Calculated values of ionisation energy, mean nearest-neighbour distance and surface energy for films that contain sulfur

Using Quantum ESPRESSO with PBEsol, the ionisation energy, mean nearest-neighbour distance and surface energy were calculated for 13 films that contain sulfur, and the table below presents them side by side.

<table>
<tr><th>crystal</th><th>crystal structure</th><th>film</th><th>ionisation energy (eV)</th><th>mean nearest-neighbour distance (Å)</th><th>surface energy (J/m²)</th></tr>
<tr><td>PbS(110)</td><td>rock salt</td><td>12.5 Å</td><td>4.575</td><td>2.76</td><td>0.42</td></tr>
<tr><td>MgS(110)</td><td>rock salt</td><td>5.5 Å</td><td>4.713</td><td>2.54</td><td>1.15</td></tr>
<tr><td>PbS2(100)</td><td>I4/mcm</td><td>6.1 Å</td><td>4.790</td><td>2.35</td><td>0.41</td></tr>
<tr><td>Mg2SeS(11-20)</td><td>R-3m</td><td>9.4 Å</td><td>4.894</td><td>2.55</td><td>0.93</td></tr>
<tr><td>CdS2(001)</td><td>Pa-3</td><td>15.7 Å</td><td>4.943</td><td>2.27</td><td>0.31</td></tr>
<tr><td>InCd2CuS4(100)</td><td>I-42m</td><td>5.6 Å</td><td>4.991</td><td>2.37</td><td>0.85</td></tr>
<tr><td>Hg5SeS4(100)</td><td>I-4m2</td><td>4.2 Å</td><td>5.423</td><td>2.47</td><td>0.18</td></tr>
<tr><td>Zn3Hg2SeS4(11-20)</td><td>R3m</td><td>4.0 Å</td><td>5.843</td><td>2.30</td><td>0.26</td></tr>
<tr><td>VBS4(100)</td><td>I-4</td><td>5.1 Å</td><td>5.881</td><td>1.98</td><td>-0.03</td></tr>
<tr><td>MgCd3Se2S2(010)</td><td>Cm</td><td>10.5 Å</td><td>5.952</td><td>2.49</td><td>0.42</td></tr>
<tr><td>CdS(110)</td><td>zinc blende</td><td>12.4 Å</td><td>5.977</td><td>2.48</td><td>0.43</td></tr>
<tr><td>Cd2SeS(11-20)</td><td>P3m1</td><td>4.2 Å</td><td>6.011</td><td>2.48</td><td>0.30</td></tr>
<tr><td>AlPS4(100)</td><td>I-4</td><td>11.1 Å</td><td>6.455</td><td>2.08</td><td>0.37</td></tr>
</table>

Crystals with a larger mean nearest-neighbour distance tend to have a higher surface energy as well, although this is a tendency rather than a strict rule. Compare Hg5SeS4(100) with AlPS4(100): Hg5SeS4(100) has the larger mean nearest-neighbour distance, 2.47 Å against 2.08 Å, while its surface energy of 0.18 J/m² is lower than the 0.37 J/m² of AlPS4(100). Another case runs against the tendency too. The mean nearest-neighbour distance of Cd2SeS(11-20) is larger than that of PbS2(100), 2.48 Å as against 2.35 Å, but Cd2SeS(11-20) shows a lower surface energy, 0.30 J/m² as opposed to 0.41 J/m². A mean surface energy of 0.83 J/m² is found for the 3 crystals that contain magnesium, against 0.35 J/m² for all the rest. The surface energy ranges from -0.03 J/m² for VBS4(100) up to 1.15 J/m² for MgS(110), so these two crystals mark the lowest and the highest surface energy in the table.